The following minimum direct gaps of 7 crystals that contain selenium come from calculations I ran in VASP 6.6.1 with r2SCAN+rVV10. All structures used here had first been relaxed with r2SCAN+D3(BJ). The mean atomic mass is not a calculated result but follows directly from the formula.

\begin{tabular}{lrrr}
\hline
crystal & structure & minimum direct gap (eV) & mean atomic mass (u) \\
\hline
H2Se6C7 & P-1 & 1.08 & 37 \\
WMo3Se2S6 & Cm & 1.56 & 68 \\
CdSe4S & Pmn2\_1 & 0.89 & 77 \\
Mo2Se3S & Pmn2\_1 & 1.37 & 77 \\
ZrSe2 & CdI2 type & 1.33 & 83 \\
WSe2 & P6\_3/mmc & 1.61 & 114 \\
Sb6Te7Se2 & C2/m & 0.32 & 119 \\
\hline
\end{tabular}

I find the largest value of minimum direct gap for WSe2, 1.61 eV, and the smallest for Sb6Te7Se2, 0.32 eV. Sorting by mean atomic mass does not bring the minimum direct gap into any clear order.